# Crystals of four elements and their volume per atom and band gap

The table below lists volume per atom and band gap for 10 crystals of four elements, all calculated at the PBEsol level with CP2K. As is usual for PBEsol, the band gaps here are likely smaller than measured ones.

| crystal | structure | volume per atom (Å³) | band gap (eV) |
|---|---|---|---|
| SrSn2PbO6 | P-6m2 | 15.7 | 2.38 |
| SiGe3Sn2N8 | C2 | 12.4 | 1.09 |
| La2LuAlO6 | P4/mmm | 12.9 | 0.93 |
| Ti2Pt2SiGe | P-4m2 | 17.1 | 0.91 |
| GeSn3Te3Se | R3m | 30.5 | 0.00 |
| BaFe2AsP | I4mm | 18.5 | 0.00 |
| HfCo2MoSi2 | Pmn2_1 | 13.1 | 0.00 |
| SrCaGe2O6 | P4/mmm | 11.1 | 0.00 |
| NiCu7Ag2Pt2 | Pmmm | 13.0 | 0.00 |
| KNb4O5F | P4/mmm | 13.2 | 0.00 |

The largest volume per atom in the table belongs to GeSn3Te3Se, at 30.5 Å³, and the smallest to SrCaGe2O6, at 11.1 Å³. Here, volume per atom seems unrelated to band gap. On average, the volume per atom comes to 19.5 Å³ for the 3 crystals that contain tin, against 14.1 Å³ for the rest.